**Calculated formation energy and density of states near the Fermi level of crystals that contain germanium**

For 15 crystals that contain germanium, the formation energy and density of states near the Fermi level were obtained from PBEsol calculations in VASP 6.6.1 and are collected in the following table.

| crystal | structure | formation energy (eV/atom) | DOS within 0.2 eV of the Fermi level (states/eV per atom) |
|---|---|---|---|
| Sr2CrGeO6 | Fm-3m | −2.42 | 0.4 |
| TiTaV2Ge2 | P4mm | −0.53 | 0.5 |
| NiPtIr2Ge4 | Pm | −0.41 | 0.2 |
| ScVSi2Ge2 | Amm2 | −0.40 | 0.3 |
| NbWSi2Ge2 | Cm | −0.34 | 0.3 |
| HfVSiGe | Pmm2 | −0.33 | 0.7 |
| Mn3Ge2Sn | P6/mmm | −0.15 | 0.5 |
| Ge5Sn | Imm2 | 0.02 | 0.0 |
| Ru3SiGe4 | P3m1 | 0.08 | 0.7 |
| ReGe | P2_13 | 0.08 | 0.7 |
| Ge4Sn5Pb | R3m | 0.11 | 0.1 |
| Ge5Sn4C | R3m | 0.40 | 0.2 |
| Ta3GeSnC3 | R3m | 0.41 | 0.5 |
| Ge3C | Pmn2_1 | 0.42 | 0.1 |
| IrSiGe | P6_3/mmc | 0.44 | 0.8 |

Among the crystals considered, IrSiGe has the highest formation energy, at 0.44 eV/atom, while the lowest formation energy, −2.42 eV/atom, is obtained for Sr2CrGeO6. For the crystals in the table, the density of states near the Fermi level gives no clear indication of the formation energy. For the 3 crystals that contain carbon, the formation energy averages 0.41 eV/atom, against −0.32 eV/atom for all other entries.